This table lists the formation energy, density, mean nearest-neighbour distance and band gap of 10 crystals that contain tin, calculated with r2SCAN+D3(BJ) in the unnamed plane-wave code.

\begin{tabular}{lrrrr}
\hline
crystal & formation energy (eV/atom) & density (g/cm³) & mean nearest-neighbour distance (Å) & band gap (eV) \\
\hline
SnTeS (R3m) & -0.056 & 5.77 & 2.8051 & 0.00 \\
V2Sn (I4/mmm) & -0.115 & 7.94 & 2.6267 & 0.00 \\
PtSnSe4 (P3m1) & -0.431 & 7.23 & 2.6069 & 0.28 \\
Sn4SeS7 (P3m1) & -0.577 & 4.59 & 2.5810 & 1.63 \\
MoSnS4 (P-6m2) & -0.568 & 4.73 & 2.4966 & 0.22 \\
Nb2Sn3S10 (C2/m) & -0.810 & 4.25 & 2.4673 & 0.18 \\
WSnS4 (Imma) & -0.574 & 5.38 & 2.4314 & 0.00 \\
Zn3Sn5O8 (P4mm) & -1.309 & 5.72 & 2.1181 & 0.00 \\
Zr3SnO8 (Immm) & -3.244 & 5.71 & 2.0763 & 3.25 \\
SiGeSn2O8 (P-1) & -2.095 & 6.38 & 1.8475 & 2.50 \\
\hline
\end{tabular}

Of the crystals listed, SnTeS has the largest mean nearest-neighbour distance (2.8051 Å) and SiGeSn2O8 the smallest (1.8475 Å). A higher formation energy goes, for most of the crystals, with a larger mean nearest-neighbour distance. The tendency does not hold for MoSnS4 and Sn4SeS7. Although the formation energy of MoSnS4 is higher (-0.568 eV/atom compared with -0.577 eV/atom), its mean nearest-neighbour distance, 2.4966 Å, is smaller than that of Sn4SeS7, 2.5810 Å.